Results for crystals of space group C222: minimum optical phonon frequency, maximum zone-centre phonon frequency without LO shift and mean nearest-neighbour distance

This brief records the minimum optical phonon frequency, maximum zone-centre phonon frequency without LO shift and mean nearest-neighbour distance calculated for 12 crystals of space group C222. All values came from MACE-MPA-0 calculations run in MACE 0.3.16.

| crystal | min. optical phonon at Γ (cm⁻¹) | max. phonon at Γ, no LO shift (cm⁻¹) | mean nearest-neighbour distance (Å) |
|---|---|---|---|
| Ge2CO6 | -168.1 | 1066.47 | 1.5565 |
| TiSi2O6 | -53.3 | 1097.71 | 1.6474 |
| HfNbGe2O8 | 66.8 | 744.01 | 1.9923 |
| Hf2CoRu3Si4 | -32.5 | 477.85 | 2.4604 |
| MnFe2Ni5 | 119.9 | 275.77 | 2.4929 |
| Al8Cu3Ru | 73.4 | 343.57 | 2.5469 |
| Ti2NbSi6 | 164.2 | 396.76 | 2.5494 |
| Al8Cu3Ag | 65.1 | 309.80 | 2.5632 |
| Ti2NbAl6 | -69.2 | 321.74 | 2.7343 |
| InGe2Sb3Se8 | -93.7 | 169.13 | 2.8133 |
| Ge2BiSb3Se8 | -108.1 | 166.68 | 2.8242 |
| Ge2BiSb3Te8 | -87.3 | 141.06 | 3.0033 |

In general, the maximum zone-centre phonon frequency without LO shift was lower where the mean nearest-neighbour distance was larger. Ti2NbSi6 and MnFe2Ni5 went against this tendency. Ti2NbSi6 had the larger mean nearest-neighbour distance (2.5494 Å against 2.4929 Å), yet its maximum zone-centre phonon frequency without LO shift (396.76 cm⁻¹) was higher than that of MnFe2Ni5 (275.77 cm⁻¹). Across the table, the mean nearest-neighbour distance ranged from 1.5565 Å for Ge2CO6 to 3.0033 Å for Ge2BiSb3Te8.

Imaginary phonon frequencies were reported with a minus sign in the table. Their presence meant the structure could not be stable in this form.